Calculated band gaps of crystals that contain oxygen

The band gaps listed here for 16 crystals that contain oxygen are calculated values (LDA, VASP 6.6.1). Before the property calculations, each structure was relaxed with PBE. The mean atomic mass is given by the formula rather than calculated.

| crystal | structure | band gap (eV) | mean atomic mass (u) |
|---|---|---|---|
| Ga2O3 | C2/m | 1.9 | 37.5 |
| TiV2RuO6 | R3 | 0.0 | 34.7 |
| FePO4 | P3_121 | 0.9 | 25.1 |
| Zr3O | R-3c | 0.0 | 72.4 |
| Li2Mn3CoO8 | R-3m | 0.0 | 26.1 |
| LaScO3 | P6_3/mmc | 3.1 | 46.4 |
| W2MoO9 | Cmmm | 0.2 | 50.6 |
| AlGa2InO6 | Cm | 2.0 | 37.7 |
| SrZnSn2O6 | P4/mmm | 0.3 | 48.6 |
| SrZr2PbO6 | P4mm | 2.9 | 57.3 |
| TaSnPb2O6 | P4/mmm | 0.0 | 81.0 |
| Sr2NbBiO6 | P4/mmm | 0.0 | 57.3 |
| GaPO4 | P3_121 | 4.2 | 27.4 |
| ZrO2 | P4_2/nmc | 3.9 | 41.1 |
| FeNi2SbO6 | R3 | 0.0 | 39.1 |
| TiVO4 | Cmmm | 0.0 | 27.1 |

The table shows no clear relation between band gap and mean atomic mass. The 3 crystals that contain gallium have a mean band gap of 2.7 eV, the others one of 0.9 eV. Such calculations cannot tell whether all of these crystals can be prepared. Some of them are known only on paper.